Using CP2K 2026.2 and optB88-vdW, we calculated the density of states near the Fermi level and volume per atom for 20 crystals of space group R3m, and the table shows the results.

| crystal | DOS within 0.2 eV of the Fermi level (states/eV per atom) | volume per atom (Å³) |
|---|---|---|
| In2GeSnTe5 | 0.3 | 32.6 |
| Sc2GeTe4 | 0.2 | 30.4 |
| ZnSiPbS4 | 0.3 | 23.6 |
| NbSe2 | 1.0 | 23.0 |
| Cd3Pt2Sn | 0.5 | 22.8 |
| Al4Sb2PN | 0.1 | 22.5 |
| GaBSbAs | 0.4 | 21.2 |
| PdPtTeS | 0.6 | 21.0 |
| ScNbPS2 | 0.5 | 19.7 |
| Ga2PN | 0.1 | 16.3 |
| Si3SnPbC3 | 0.2 | 15.7 |
| NbAlSiC | 0.3 | 13.6 |
| NbWC | 0.6 | 13.3 |
| TiWC | 0.7 | 12.7 |
| WMoC | 0.5 | 12.5 |
| TaSiC2 | 0.4 | 12.4 |
| Si3Ge2C5 | 0.1 | 12.3 |
| ZrTaCN | 0.3 | 11.7 |
| Si4GeC5 | 0.2 | 11.2 |
| Ta2NbMoC4 | 0.4 | 11.0 |

In this set, the volume per atom does not follow the density of states near the Fermi level in any obvious way. No crystal in the table exceeds the volume per atom of In2GeSnTe5, at 32.6 Å³, and none falls below that of Ta2NbMoC4, at 11.0 Å³. Split the table in two. The 3 crystals that contain tellurium average 28.0 Å³ in volume per atom, the others 16.2 Å³.